Calculated in-plane Young's modulus and mean nearest-neighbour distance of 11 single layers are collected in the table. All values were obtained with PET-OMat-S in UPET.

| crystal | in-plane Young's modulus (N/m) | mean nearest-neighbour distance (Å) |
|---|---|---|
| SnBiSbSe4 | 60 | 2.9117 |
| Mo3Se2S4 | 108 | 2.4393 |
| HfSeS | 68 | 2.5966 |
| TlGeTe | 59 | 2.7442 |
| GeSb2Se4 | 55 | 2.7907 |
| Ga6Te2Se3S | 61 | 2.4801 |
| Si | 66 | 2.2472 |
| ReTeSe | 49 | 2.5961 |
| HfO2 | 159 | 2.1050 |
| BiSbTe2Se | 41 | 3.0036 |
| SnS2 | 64 | 2.5957 |

Values of the in-plane Young's modulus lie between 41 N/m, for BiSbTe2Se, and 159 N/m, for HfO2. A higher in-plane Young's modulus is, in most cases, accompanied by a smaller mean nearest-neighbour distance. The trend does not hold for SnBiSbSe4 and ReTeSe. Although the in-plane Young's modulus of SnBiSbSe4 is higher (60 N/m compared with 49 N/m), its mean nearest-neighbour distance is larger, at 2.9117 Å against 2.5961 Å. Crystals that contain tellurium, 4 in number, have a mean in-plane Young's modulus of 52 N/m, whereas the others have one of 83 N/m.